### On the change in volume per atom, substitution energy and distance to the site's neighbours of silicon-doped crystals that contain arsenic

Calculations with PET-OMAD-S in UPET yield the change in volume per atom, substitution energy and distance to the site's neighbours for 11 silicon-doped crystals that contain arsenic. These values make up the table.

```
crystal      crystal structure                                                                defect  change in volume (%)  substitution energy (eV)  mean distance to neighbours (Å)
Al3GaInAs5                 R3m                                            Si-doped, cell of 40 atoms                −0.333                       1.1                             2.42
Cu4SbAs                   P4mm                                            Si-doped, cell of 24 atoms                −0.928                       0.0                             2.55
AlGaSbAs                   R3m  Si-doped, +0.8% biaxial strain in the (0001) plane, cell of 28 atoms                 0.011                       1.3                             2.47
GaAs               zinc blende                                            Si-doped, cell of 32 atoms                −0.088                       1.1                             2.38
Al3Ga2As5                  R3m                                            Si-doped, cell of 30 atoms                −0.513                       0.8                             2.40
Ti4AlAsC2                P-6m2                                            Si-doped, cell of 32 atoms                −1.121                      −0.5                             2.94
Al4InSbAs4                Imm2                                            Si-doped, cell of 30 atoms                −0.586                       0.9                             2.50
B2SbAs                   P-4m2                                            Si-doped, cell of 32 atoms                −2.148                      −0.6                             2.04
In4As3P                  P-43m                                            Si-doped, cell of 32 atoms                −0.168                       1.3                             2.56
Al2Ga3SbAs4                R3m                                            Si-doped, cell of 30 atoms                −0.329                       0.8                             2.42
AgAsPI                    Pmm2                                            Si-doped, cell of 32 atoms                −0.360                       0.4                             2.31
```

The distance to the site's neighbours ranges from 2.04 Å for Si-doped B2SbAs to 2.94 Å for Si-doped Ti4AlAsC2. No clear trend links the substitution energy to the distance to the site's neighbours here. With a distance to the site's neighbours of 2.55 Å, Si-doped Cu4SbAs is close to Si-doped In4As3P at 2.56 Å. Its substitution energy of 0.0 eV, however, lies well apart from the 1.3 eV of Si-doped In4As3P. All defects considered here carry no charge. Their energies are given for exchange of atoms with the pure elements.